# Table of minimum optical phonon frequency, Young's modulus and density for crystals that contain nitrogen

The table lists minimum optical phonon frequency, Young's modulus and density for 9 crystals that contain nitrogen, calculated with CHGNet 0.3.0 in the chgnet package.

```
crystal       structure  min. optical phonon at Γ (cm⁻¹)  Young's modulus (GPa)  density (g/cm³)
NbPbNO2          P4/mmm                             -398                 159.23            8.303
VPbNO2           P4/mmm                             -392                 185.95            8.441
Ta3SbN4O4            Cm                               58                 127.32            7.796
ReMoN2O2             Pc                               82                 135.54            8.870
MnNF             Pmn2_1                               92                  92.62            4.644
WN              WC type                              228                 202.21           15.792
LiZnN      half-Heusler                              253                  97.57            4.799
TaN             WC type                              394                 217.73           14.829
NbN             WC type                              433                 170.04            7.986
```

Crystals with a higher density mostly have a higher Young's modulus, with some exceptions. One exception: the density of ReMoN2O2 is higher than that of NbN, 8.870 g/cm³ against 7.986 g/cm³, yet its Young's modulus, 135.54 GPa, is lower than 170.04 GPa. Young's modulus spans from 92.62 GPa for MnNF to 217.73 GPa for TaN. The negative values are imaginary phonon frequencies. They indicate that the structure is not stable in this form.